For 8 crystals of space group P-6m2, the bulk modulus and maximum zone-centre phonon frequency without LO shift were calculated with PBEsol, using Quantum ESPRESSO. The values are collected below.

| crystal | bulk modulus (GPa) | max. phonon at Γ, no LO shift (cm⁻¹) |
|---|---|---|
| TaVN2 | 351 | 652 |
| V2CN | 274 | 711 |
| Sr3Te2Se | 38 | 172 |
| LaScO3 | 116 | 649 |
| Cd2SeS | 76 | 212 |
| SiC | 200 | 892 |
| Ba3SeS2 | 43 | 242 |
| Ca3SeS2 | 57 | 320 |

On the whole, the bulk modulus rises with the maximum zone-centre phonon frequency without LO shift: where the maximum zone-centre phonon frequency without LO shift is higher, the bulk modulus tends to be higher too. One case against the tendency: SiC has a maximum zone-centre phonon frequency without LO shift of 892 cm⁻¹ and TaVN2 one of 652 cm⁻¹, but the bulk modulus of SiC (200 GPa) is lower than that of TaVN2 (351 GPa).